### Calculated values for films that contain copper: mean nearest-neighbour distance, work function and surface energy

Here we turn to 10 films that contain copper. Their mean nearest-neighbour distance, work function and surface energy, as listed in the table, come from calculations with WC performed in SIESTA 5.4.2.

```
crystal,crystal structure,film,mean nearest-neighbour distance (Å),work function (eV),surface energy (J/m²)
CuSn4(110),Ccce,11.1 Å,2.6837,4.07,0.65
Al4CuPt(100),I422,9.1 Å,2.5110,4.07,1.61
CuAuSn2(10-10),P-3m1,14.7 Å,2.6511,4.17,0.96
CuBi(11-20),NiAs type,11.1 Å,2.6647,4.25,0.86
Cu2SnTe3(010),Imm2,12.9 Å,2.5841,4.44,0.40
Cu3Sn(100),Pmmn,4.3 Å,2.5720,4.50,1.36
ZrCuSiP(100),P4/nmm,7.1 Å,2.4280,4.55,2.11
NiCu(001),P4/nmm,14.1 Å,2.4496,4.59,2.20
NiCu2(110),Immm,10.2 Å,2.4533,4.99,2.21
CuO(101),P4_2/mmc,10.3 Å,1.8834,5.67,0.95
```

Broadly speaking, work function and mean nearest-neighbour distance move in opposite directions: the crystals whose work function is larger mostly show a smaller mean nearest-neighbour distance. The tendency is not without exceptions. Thus CuBi(11-20) has a larger work function than Al4CuPt(100) (4.25 eV against 4.07 eV), yet its mean nearest-neighbour distance is larger: 2.6647 Å compared with 2.5110 Å. A further exception is provided by NiCu2(110) and ZrCuSiP(100). Although NiCu2(110) has the larger work function (4.99 eV against 4.55 eV), its mean nearest-neighbour distance is larger than that of ZrCuSiP(100) (2.4533 Å against 2.4280 Å).